Point defects in crystals that contain tin: maximum shift of a host atom and outward shift of the neighbours

Calculated values of the maximum shift of a host atom and outward shift of the neighbours follow for 12 point defects in crystals that contain tin. The method is PET-OMat-S, and the program is UPET.

| crystal | crystal structure | defect | max. shift of a host atom (Å) | mean outward shift of neighbours (Å) |
|---|---|---|---|---|
| Si5Ge6Sn | P3m1 | Ge vacancy (site 4 of 6), cell of 35 atoms | 2.081 | -0.63 |
| Si3Sn2C | P3m1 | C-on-Si antisite (next to 1 C), cell of 24 atoms | 0.334 | -0.33 |
| ZnSnAsP | P3m1 | Sn vacancy, cell of 35 atoms | 0.367 | -0.22 |
| Au5Sn | R32 | Au vacancy (next to 9 Au and 3 Sn), cell of 23 atoms | 0.102 | -0.06 |
| SiGe2Sn | P3m1 | Si-on-Ge antisite (site 4 of 4), cell of 32 atoms | 0.048 | -0.04 |
| Cu2AuPd6Sn3 | Pmmm | Cu vacancy, cell of 23 atoms | 0.114 | -0.01 |
| ZnAl6SnN8 | Pm | N vacancy (site 2 of 6), cell of 31 atoms | 0.050 | 0.02 |
| GeSn3O8 | Immm | Sn vacancy (site 1 of 2), cell of 23 atoms | 0.399 | 0.10 |
| Si2Ge5Sn | P3m1 | Sn-on-Ge antisite (next to 4 Si), cell of 32 atoms | 0.141 | 0.11 |
| Ge2Sn | P-3m1 | Sn-on-Ge antisite (next to 4 Ge), cell of 24 atoms | 0.144 | 0.11 |
| SiGe2Sn3N8 | Pm | Sn-on-Ge antisite (site 2 of 2), cell of 28 atoms | 0.242 | 0.14 |
| VSnO4 | Cmmm | O vacancy (next to 1 Sn and 2 V), cell of 23 atoms | 0.358 | 0.27 |

The outward shift of the neighbours does not follow the maximum shift of a host atom in any evident way in this table.